On the band gaps of crystals of space group I-4 that contain antimony

We calculated the band gaps of 16 crystals of space group I-4 that contain antimony with PBEsol in Quantum ESPRESSO. The table reports the results. The mean atomic mass in the table comes from the chemical formula, not from the calculations.

| crystal | band gap (eV) | mean atomic mass (u) |
|---|---|---|
| MgZnGe2Sb4 | 0.00 | 90.2 |
| GaIn4Sb5 | 0.00 | 113.8 |
| HfSi4GeSb8 | 0.00 | 95.5 |
| AlGaInBiSb4 | 0.00 | 113.4 |
| AlIn4SbAs4 | 0.00 | 90.8 |
| MgZnPb2Sb4 | 0.00 | 123.9 |
| AlGaIn2Sb4 | 0.17 | 101.7 |
| AlGa4Sb5 | 0.33 | 91.5 |
| Mg2SiSnSb4 | 0.66 | 85.3 |
| Ga4SbAsP2 | 0.68 | 67.2 |
| InB4Sb4P | 0.69 | 67.6 |
| AlIn4SbP4 | 0.77 | 73.2 |
| AlCdSbS4 | 0.86 | 55.6 |
| Al4SbAs2P | 0.97 | 51.3 |
| Al4SbAsP2 | 1.09 | 45.8 |
| Al4InSb4P | 1.15 | 74.1 |

A mean band gap of 0.89 eV holds for the 6 crystals that contain phosphorus. The rest have a mean of 0.20 eV. As a rule, a higher mean atomic mass goes with a smaller band gap, though the rule need not hold for every pair. Compare AlGaIn2Sb4 with MgZnGe2Sb4. The mean atomic mass is 101.7 u for AlGaIn2Sb4 and 90.2 u for MgZnGe2Sb4. The band gap, however, is 0.17 eV for AlGaIn2Sb4 and 0.00 eV for MgZnGe2Sb4, so it is larger for AlGaIn2Sb4.